### Crystals that contain vanadium: calculated maximum atomic spin moment, density and mean nearest-neighbour distance

Using PBE in VASP 6.6.1, we computed the maximum atomic spin moment, density and mean nearest-neighbour distance of 10 crystals that contain vanadium. The table summarizes what came out. The mean atomic mass in the table is not a calculated result. It follows directly from the formula.

| crystal | max. spin moment of an atom (μB) | density (g/cm³) | mean atomic mass (u) | mean nearest-neighbour distance (Å) |
|---|---|---|---|---|
| VNi2Pb (Heusler) | 1.349 | 10.608 | 93.9 | 2.673 |
| HfV2WSi4 (Pm) | 0.623 | 8.202 | 72.1 | 2.510 |
| VFeCoSi (F-43m) | 1.067 | 7.139 | 48.5 | 2.446 |
| TiV2WS8 (C2/m) | 0.482 | 4.439 | 49.2 | 2.338 |
| VF2 (fluorite) | 2.739 | 4.250 | 29.6 | 2.243 |
| VGeSnC (P-4m2) | 0.916 | 5.689 | 63.6 | 2.242 |
| Ti2NbVO8 (Immm) | 1.553 | 4.661 | 30.6 | 1.979 |
| NbVO4 (I4_1md) | 1.685 | 5.162 | 34.6 | 1.966 |
| VGeO4 (Cmmm) | 0.977 | 5.224 | 31.3 | 1.916 |
| V3CrO8 (C2/m) | 2.495 | 4.635 | 27.7 | 1.908 |

Sorting by maximum atomic spin moment and by mean atomic mass gives broadly opposite orders, since crystals with a larger maximum atomic spin moment tend to have a lower mean atomic mass. When VNi2Pb and TiV2WS8 are compared, the tendency is reversed: VNi2Pb has the larger maximum atomic spin moment, 1.349 μB against 0.482 μB, yet its mean atomic mass is higher, 93.9 u against 49.2 u. Of the crystals listed, VF2 has the largest maximum atomic spin moment (2.739 μB) and TiV2WS8 has the smallest maximum atomic spin moment (0.482 μB).